### Crystals of space group Imm2 that contain arsenic: calculated volume per atom and density

The table below collects the calculated volume per atom and density of 17 crystals of space group Imm2 that contain arsenic, obtained with SevenNet-l3i5 in SevenNet. The mean atomic mass is given by the chemical formula alone and was not calculated.

```
crystal       volume per atom (Å³)  mean atomic mass (u)  density (g/cm³)
Al2GaAsP2                   21.620                 43.43             3.34
Al3As2P                     22.458                 43.63             3.23
Al2Ga3AsP4                  21.277                 46.20             3.61
Al5Sb2As2P                  25.610                 55.92             3.63
Al3Ga2As5                   23.747                 59.50             4.16
AlGa2As3                    23.813                 65.20             4.55
Nb6AsP5                     16.441                 65.60             6.63
Nb2AsP                      17.108                 72.93             7.08
In5AsP4                     27.041                 77.29             4.75
Ga5Sb2As2P                  25.172                 77.30             5.10
AlIn2As3                    27.565                 80.23             4.83
Ga2In3As5                   27.212                 85.85             5.24
GaIn2As3                    27.645                 87.35             5.25
AlIn2SbAs2                  29.789                 88.04             4.91
Al2In3Sb3As2                31.183                 91.35             4.86
TaNbAsP                     17.025                 94.94             9.26
Ta2AsP                      16.893                116.95            11.50
```

As a rule, the mean atomic mass tends to be higher where the density is higher. Against this tendency, Nb2AsP has a higher density than Al2In3Sb3As2 (7.08 g/cm³ against 4.86 g/cm³) but a lower mean atomic mass (72.93 u against 91.35 u). A larger volume per atom explains why Al2In3Sb3As2 is less dense than Nb2AsP: its atoms take up 31.183 Å³, against 17.108 Å³, while their mean mass is the higher. Between Al3As2P and Ta2AsP lies the full spread in density, from 3.23 g/cm³ to 11.50 g/cm³. As with any calculations of this type, they do not establish that all of these crystals can be made, and some exist only on paper.